We calculated the substitution energy and change in volume per atom of 13 arsenic-doped crystals that contain tin with PBEsol in GPAW. The table collects the results.

| crystal | crystal structure | defect | substitution energy (eV) | change in volume (%) |
|---|---|---|---|---|
| Ge3Sn | R3m | As-doped, cell of 28 atoms | 0.19 | 0.803 |
| Si5GeSn2 | Cmm2 | As-doped, cell of 32 atoms | 0.28 | 0.487 |
| ZrSn3S8 | R-3m | As-doped, cell of 24 atoms | 1.73 | 0.289 |
| Si4Ge5Sn | Imm2 | As-doped, cell of 30 atoms | 0.61 | 0.061 |
| Ta6GeSn | Pm-3 | As-doped, cell of 32 atoms | -0.07 | -0.122 |
| PbSnS2 | Pmmm | As-doped, cell of 24 atoms | 1.15 | -0.233 |
| Si3Sn | R3m | As-doped, +3% biaxial strain in the (0001) plane, cell of 28 atoms | 0.14 | -0.275 |
| Sn2SeS3 | Imm2 | As-doped, cell of 24 atoms | 1.53 | -0.593 |
| SiSn | zinc blende | As-doped, cell of 32 atoms | 0.64 | -0.680 |
| ScAuSn | half-Heusler | As-doped, cell of 24 atoms | 0.74 | -0.739 |
| Cd2SnTeSe2 | P3m1 | As-doped, cell of 24 atoms | 0.89 | -0.944 |
| Si7Sn | P3m1 | As-doped, cell of 32 atoms | -0.17 | -1.412 |
| SnTe2 | Pa-3 | As-doped, cell of 24 atoms | 0.00 | -2.903 |

The data show no clear connection between the change in volume per atom and the substitution energy. Of all entries, As-doped ZrSn3S8 has the highest substitution energy and As-doped Si7Sn the lowest substitution energy, with 1.73 eV and -0.17 eV. Crystals that contain sulfur (3 in the table) average 1.47 eV in substitution energy, the others 0.33 eV.